## Density of states near the Fermi level and maximum atomic spin moment in point defects in crystals that contain cobalt

Calculations with PBE in Quantum ESPRESSO gave the density of states near the Fermi level and maximum atomic spin moment of 6 point defects in crystals that contain cobalt. The table shows the results. All structures were first relaxed with PBEsol. The calculations here used those structures.

<table>
<tr><th>crystal</th><th>crystal structure</th><th>defect</th><th>DOS within 0.4 eV of the Fermi level (states/eV per atom)</th><th>max. spin moment of an atom (μB)</th></tr>
<tr><td>NbCo2</td><td>cubic Laves</td><td>Nb vacancy, cell of 23 atoms</td><td>1.42</td><td>0.020</td></tr>
<tr><td>Ti2Al3Co</td><td>P4mm</td><td>16.7% Zn</td><td>0.73</td><td>0.346</td></tr>
<tr><td>TiTa2Co9</td><td>P3m1</td><td>11.1% Ru</td><td>1.27</td><td>1.439</td></tr>
<tr><td>SrCo2P2</td><td>I4/mmm</td><td>25% Sb</td><td>0.71</td><td>0.415</td></tr>
<tr><td>Co3Rh</td><td>P-6m2</td><td>25% Pd</td><td>1.00</td><td>1.843</td></tr>
<tr><td>AlCo</td><td>CsCl type</td><td>25% Ni</td><td>0.52</td><td>0.285</td></tr>
</table>

We find no clear link between the density of states near the Fermi level and the maximum atomic spin moment here. The density of states near the Fermi level ranges from 0.52 states/eV per atom for AlCo with 25% Ni to 1.42 states/eV per atom for the Nb vacancy in NbCo2.